**The substitution energy and distance to the site's neighbours of iodine-doped crystals**

Below are calculated substitution energy and distance to the site's neighbours for 8 iodine-doped crystals. The calculations used PBE+D3(BJ) and ran in GPAW.

| crystal | crystal structure | defect | substitution energy (eV) | mean distance to neighbours (Å) |
|---|---|---|---|---|
| MoS2 | P6_3/mmc | I-doped, +1% biaxial strain in the (0001) plane, cell of 24 atoms | 1.89 | 2.79 |
| WMoSe3S | P3m1 | I-doped, cell of 24 atoms | 1.80 | 2.79 |
| WSe2 | P6_3/mmc | I-doped, cell of 24 atoms | 1.75 | 2.77 |
| HfTeS | P3m1 | I-doped, cell of 27 atoms | 1.15 | 2.92 |
| TaMoSe4 | P-6m2 | I-doped, cell of 24 atoms | 0.68 | 2.74 |
| TaSnSe4 | P-3m1 | I-doped, cell of 24 atoms | 0.20 | 3.01 |
| RuBr3 | P6_3/mcm | I-doped, cell of 24 atoms | 0.19 | 2.65 |
| Te | P3_121 | I-doped, cell of 27 atoms | -0.01 | 3.14 |

I-doped Te has the largest distance to the site's neighbours in the table, at 3.14 Å. I-doped RuBr3 has the smallest, at 2.65 Å. The substitution energy and the distance to the site's neighbours vary here without a clear connection.

The defects are neutral. Their energies are for atoms exchanged with the pure elements.